Computed formation energy, density and elastic constant C12 across crystals of space group P4/mmm

Calculations with PET-MAD-S 1.6 in UPET gave the formation energy, density and elastic constant C12 of 12 crystals of space group P4/mmm, which are listed here.

```
crystal,formation energy (eV/atom),density (g/cm³),C12 (GPa)
CsRbF2,-2.870,4.3,25
CsKF2,-2.857,3.7,25
CsNaF2,-2.643,3.7,28
NaSc2AgSe4,-1.406,5.2,40
Cs2CuBiBr6,-1.309,4.9,13
RbBr2Cl,-1.208,2.7,10
Ta3NbC4,-0.724,12.7,247
YHfRu2,-0.642,10.6,65
TiTaNbAl5,-0.348,5.8,131
TiAl2W,-0.210,7.6,51
NbZn,-0.130,8.3,80
CaMg2Pb,-0.115,4.4,40
```

- Ta3NbC4 shows the highest elastic constant C12, 247 GPa, while RbBr2Cl shows the lowest elastic constant C12, 10 GPa.
- As a rule, though with exceptions, the crystals with a higher elastic constant C12 also have a higher density.
- The tendency does not hold for CsNaF2 and Cs2CuBiBr6. The elastic constant C12 of CsNaF2 is higher, 28 GPa against 13 GPa, but its density, 3.7 g/cm³, is lower than that of Cs2CuBiBr6, 4.9 g/cm³.
- Averaged over the 3 crystals that contain niobium, the elastic constant C12 is 153 GPa, against 33 GPa for the rest.